# Worked example: elastic constant C44, entropy at 298 K and density of crystals that contain molybdenum

The table below lists the elastic constant C44, entropy at 298 K and density of 6 crystals that contain molybdenum, all calculated with PET-OMAD-S in UPET 0.3.1.

```
crystal    structure  C44 (GPa)  entropy at 298 K (J/(K·mol of atoms))  density (g/cm³)
MoP          WC type        161                                  21.00              7.5
Al5Mo         P6_322        100                                  23.00              4.2
MoSiGe          I4mm        142                                  24.56              7.8
NbMo2         I4/mmm         64                                  28.90              9.9
TaMo          P4/nmm         60                                  33.09             14.0
HfMo2    cubic Laves         51                                  34.21             11.7
```

Reading down the density column, TaMo has the highest value at 14.0 g/cm³, and Al5Mo has the lowest at 4.2 g/cm³. In most rows, the entropy at 298 K is higher when the density is higher. This is a tendency rather than a strict rule. A departure from this is found for MoP and Al5Mo. Although the density of MoP is higher (7.5 g/cm³ versus 4.2 g/cm³), its entropy at 298 K is lower (21.00 J/(K·mol of atoms) versus 23.00 J/(K·mol of atoms)).